Calculated mean nearest-neighbour distance and formation energy of crystals of space group Cm

I calculated the mean nearest-neighbour distance and formation energy of 10 crystals of space group Cm with PBEsol, using GPAW 26.7.0, and put the results in the table below. The average atomic mass is fixed by the formula, so it doesn't depend on the calculations.

```
crystal        mean atomic mass (u)  mean nearest-neighbour distance (Å)  formation energy (eV/atom)
TaAsP                          95.6                               2.5131                      -0.633
Ta3Al3C5                       62.2                               2.0856                      -0.128
GeC                            42.3                               1.8513                       0.762
Li4Al2Ga4GeSn                  46.0                               2.6366                      -0.195
Co2CuPt                        94.1                               2.4945                       0.034
Ge2BiSbTeSe4                  102.2                               2.6728                      -0.211
Si5Ge5SnC                      52.9                               2.2536                       0.123
Co2NiRuSi8                     41.9                               2.3138                      -0.487
Mg4IBr7                        65.3                               2.6510                      -1.555
Ge4TeSe2S5                     61.4                               2.4680                      -0.186
```

Of all the entries, Ge2BiSbTeSe4 comes out with the largest mean nearest-neighbour distance (2.6728 Å), while the smallest mean nearest-neighbour distance belongs to GeC (1.8513 Å). As a rough trend, the entries with a higher formation energy have a smaller mean nearest-neighbour distance. It doesn't hold for every pair. For Li4Al2Ga4GeSn I get a formation energy of -0.195 eV/atom and a mean nearest-neighbour distance of 2.6366 Å, for Co2NiRuSi8 a formation energy of -0.487 eV/atom and a mean nearest-neighbour distance of 2.3138 Å, so Li4Al2Ga4GeSn has the higher formation energy but its mean nearest-neighbour distance is larger.